Computed values of shear modulus, bulk modulus and lattice parameter a for crystals of space group Fm-3m that contain platinum

I used LAMMPS 22 Jul 2025 with EAM to calculate the shear modulus, bulk modulus and lattice parameter a of 8 crystals of space group Fm-3m that contain platinum. The table collects the results.

<table>
<tr><th>crystal</th><th>shear modulus (GPa)</th><th>bulk modulus (GPa)</th><th>a (Å)</th></tr>
<tr><td>Au7Pt</td><td>28</td><td>167</td><td>8.119</td></tr>
<tr><td>Cu6AuPt</td><td>37</td><td>121</td><td>7.343</td></tr>
<tr><td>Al7Pt</td><td>43</td><td>102</td><td>7.951</td></tr>
<tr><td>FeCo6Pt</td><td>52</td><td>177</td><td>7.144</td></tr>
<tr><td>AuPt7</td><td>52</td><td>267</td><td>7.879</td></tr>
<tr><td>FeNi6Pt</td><td>73</td><td>195</td><td>7.075</td></tr>
<tr><td>CuPt7</td><td>74</td><td>280</td><td>7.738</td></tr>
<tr><td>CoNi6Pt</td><td>76</td><td>198</td><td>7.088</td></tr>
</table>

As a rule, the shear modulus falls as the lattice parameter a rises in this table, though not in every case. I note AuPt7 and Cu6AuPt as one departure from the rule. The lattice parameter a of AuPt7 (7.879 Å) is larger than that of Cu6AuPt (7.343 Å), and still its shear modulus, 52 GPa, is higher than 37 GPa. The lattice parameter a ranges from 7.075 Å for FeNi6Pt to 8.119 Å for Au7Pt.